## Calculated mean nearest-neighbour distance and surface energy of films with (100) faces

Below are 8 films with (100) faces with their mean nearest-neighbour distance and surface energy, all calculated with PET-MAD-S 1.6 using UPET 0.3.1.

```
crystal,crystal structure,film,mean nearest-neighbour distance (Å),surface energy (J/m²)
InSb(100),I-4m2,11.6 Å,3.01,0.34
CaSn(100),Cmcm,4.8 Å,2.98,0.92
CuAgAu2Sn2(100),Immm,8.1 Å,2.70,0.82
Al2CuAg(100),Imm2,4.4 Å,2.54,1.28
IrSi(100),Pnma,5.6 Å,2.34,2.68
Hf3Ti2N5(100),C2/m,18.2 Å,2.13,2.78
Sc2O3(100),C2/m,17.2 Å,2.06,1.35
AlCu2BS4(100),I-4,7.6 Å,2.02,1.19
```

Where the mean nearest-neighbour distance is larger, the surface energy tends to be lower. IrSi(100) breaks this tendency: its mean nearest-neighbour distance is larger than that of AlCu2BS4(100) (2.34 Å against 2.02 Å), yet its surface energy is higher (2.68 J/m² against 1.19 J/m²). InSb(100) has the largest mean nearest-neighbour distance in the table, 3.01 Å. AlCu2BS4(100) has the smallest mean nearest-neighbour distance, 2.02 Å.